For this sheet I ran LDA calculations in FLEUR MaX-R8.1 on 9 crystals that contain zirconium. The table gives the resulting Fermi velocities. I did not relax the structures again, as this had been done beforehand with PBE+D3(BJ). The column of mean atomic mass needs no calculation, since the formula determines it.

```
crystal  structure  mean atomic mass (u)  mean Fermi velocity (×10⁵ m/s)
YZrCl2         R3m                 62.76                            0.95
ZrTiBr2       P3m1                 74.72                            1.83
ZrSeS          R3m                 67.42                            1.84
ZrBr          R-3m                 85.56                            1.97
ZrMoPBr       Pmm2                 74.51                            2.30
ZrMoPCl       Pmm2                 63.40                            2.67
ZrMoPI        Pmm2                 86.26                            2.99
ZrTeSe        P3m1                 99.27                            4.26
ZrTe2    CdI2 type                115.47                            5.36
```

In most cases, the crystal with the higher Fermi velocity also has the higher mean atomic mass. One counterexample is ZrMoPCl compared with ZrTiBr2. Its Fermi velocity is higher (2.67 ×10⁵ m/s versus 1.83 ×10⁵ m/s), while its mean atomic mass is lower (63.40 u versus 74.72 u). I find no steady trend in the Fermi velocity as one element is replaced by the next heavier one in its group: ZrMoPCl 2.67 ×10⁵ m/s, ZrMoPBr 2.30 ×10⁵ m/s, ZrMoPI 2.99 ×10⁵ m/s. Among these crystals, the Fermi velocity of ZrTe2 is highest, at 5.36 ×10⁵ m/s, while that of YZrCl2 is lowest, at 0.95 ×10⁵ m/s.